We calculated the ionisation energy and mean nearest-neighbour distance of 11 films that contain sulfur. The method was r2SCAN. The program was VASP 6.6.1. The results are collected in the table below.

| crystal | crystal structure | film | ionisation energy (eV) | mean nearest-neighbour distance (Å) |
|---|---|---|---|---|
| Rb2S(111) | antifluorite | 9.0 Å | 3.00 | 3.3649 |
| Pb4Te2SeS(010) | C2/m | 6.6 Å | 4.48 | 2.9119 |
| BiSI(010) | Pnma | 6.3 Å | 5.80 | 2.7032 |
| NaYS2(11-20) | R-3m | 6.0 Å | 4.70 | 2.6824 |
| PbS(11-20) | P6_3mc | 8.2 Å | 4.77 | 2.6798 |
| SnPb4TeS4(11-20) | R3m | 6.3 Å | 4.61 | 2.6723 |
| Zr2HfS6(11-20) | P-3m1 | 9.4 Å | 5.41 | 2.4855 |
| GaInS3(100) | C2/m | 8.0 Å | 7.07 | 2.3558 |
| CdZnS2(11-20) | R3m | 5.9 Å | 6.17 | 2.3338 |
| GaCuS2(110) | I-42d | 5.6 Å | 5.65 | 2.2283 |
| Ag3PS4(100) | Pmn2_1 | 3.8 Å | 5.44 | 2.1711 |

- Let us start with the ionisation energy. GaInS3(100) has the highest ionisation energy in the table, at 7.07 eV. Rb2S(111) has the lowest, at 3.00 eV.
- There is a tendency in the table. Crystals with a larger mean nearest-neighbour distance generally show a lower ionisation energy. It holds for most crystals, but not necessarily for all.
- Not every crystal follows this trend. Compare BiSI(010) with SnPb4TeS4(11-20). BiSI(010) has the larger mean nearest-neighbour distance of the two, 2.7032 Å against 2.6723 Å. Yet its ionisation energy is higher, 5.80 eV against 4.61 eV.